This table holds ionisation energy, electron affinity and minimum direct gap for 6 films that contain germanium, each obtained from revPBE calculations run in SIESTA. The crystal structures had been relaxed with PBE before these calculations.

| crystal | crystal structure | film | ionisation energy (eV) | electron affinity (eV) | minimum direct gap (eV) |
|---|---|---|---|---|---|
| HfGeO4(001) | I4_1/a | 5.3 Å | 7.133 | 3.89 | 3.54 |
| SiGeN2O(100) | P2_1 | 9.7 Å | 6.592 | 3.74 | 3.00 |
| SiGeO4(100) | Cmmm | 9.2 Å | 7.590 | 5.34 | 2.24 |
| Li2WGeO6(11-20) | R-3 | 10.1 Å | 6.368 | 4.26 | 2.13 |
| SiGe3(11-20) | P3m1 | 10.0 Å, H-capped | 4.479 | 3.17 | 1.39 |
| Si2GeC(11-20) | R3m | 3.5 Å | 4.615 | 4.06 | 0.89 |

The minimum direct gap ranges from 0.89 eV for Si2GeC(11-20) to 3.54 eV for HfGeO4(001). As a rule, the entries with higher ionisation energies also show larger minimum direct gaps. SiGeO4(100) and HfGeO4(001) go against this: SiGeO4(100) has the higher ionisation energy (7.590 eV against 7.133 eV), yet its minimum direct gap is smaller, 2.24 eV against 3.54 eV.